# Computed density of states near the Fermi level and mean nearest-neighbour distance for crystals that contain aluminium

With PBEsol in SIESTA 5.4.2, the density of states near the Fermi level and mean nearest-neighbour distance were calculated for 10 crystals that contain aluminium. The table collects the results.

| crystal | DOS within 0.2 eV of the Fermi level (states/eV per atom) | mean nearest-neighbour distance (Å) |
|---|---|---|
| BaLaAl2Ge2 (Pmm2) | 0.38 | 2.78 |
| Zr4Al3 (P6/mmm) | 0.53 | 2.77 |
| TaAlRu2 (P4/mmm) | 0.22 | 2.65 |
| Al2CuAg2 (Immm) | 0.28 | 2.65 |
| AlPt (R-3m) | 0.27 | 2.63 |
| Nb4Al3 (P6/mmm) | 0.96 | 2.62 |
| Al2Cu3Ag3 (Pm) | 0.27 | 2.61 |
| Ti6AlBSb (P-6) | 0.64 | 2.53 |
| AlCo3 (Cu3Au type) | 1.59 | 2.50 |
| AlGa3As3N (Pmm2) | 0.04 | 2.29 |

No clear connection between mean nearest-neighbour distance and density of states near the Fermi level can be seen in these data. The largest mean nearest-neighbour distance in the table belongs to BaLaAl2Ge2, at 2.78 Å, and the smallest to AlGa3As3N, at 2.29 Å.